For 6 crystals of space group P4/mmm that contain carbon, we compute the lattice parameter c, basal-plane product of resistivity and mean free path and Debye temperature with r2SCAN, using the unnamed plane-wave code, and collect the results in the table below.

```
crystal   c (Å)  basal-plane product of resistivity and mean free path (×10⁻¹⁶ Ω m²)  elastic Debye temperature (K)
TiTaC2   4.3902                                                                9.471                          723.5
ZrTaC2   4.5676                                                               10.460                          643.7
ZrHfCN   4.6080                                                               11.921                          630.4
ZrHfC2   4.6761                                                               33.055                          614.1
HfNbCN   4.5445                                                                7.633                          611.3
HfTaC2   4.5354                                                               10.223                          575.0
```

Of all the crystals here, ZrHfC2 shows the largest basal-plane product of resistivity and mean free path, at 33.055 ×10⁻¹⁶ Ω m², while HfNbCN shows the smallest basal-plane product of resistivity and mean free path, at 7.633 ×10⁻¹⁶ Ω m². Crystals with a larger basal-plane product of resistivity and mean free path tend to have a larger lattice parameter c as well. TiTaC2 does not follow this trend. Its basal-plane product of resistivity and mean free path is larger than that of HfNbCN (9.471 ×10⁻¹⁶ Ω m² against 7.633 ×10⁻¹⁶ Ω m²), but its lattice parameter c is smaller (4.3902 Å against 4.5445 Å). Along TiTaC2 9.471 ×10⁻¹⁶ Ω m², ZrTaC2 10.460 ×10⁻¹⁶ Ω m², HfTaC2 10.223 ×10⁻¹⁶ Ω m², where each step swaps one element for the next member of its group, the basal-plane product of resistivity and mean free path shows no consistent trend. Taking the 3 crystals that contain zirconium as one group, we obtain a mean basal-plane product of resistivity and mean free path of 18.479 ×10⁻¹⁶ Ω m². The other crystals give 9.109 ×10⁻¹⁶ Ω m².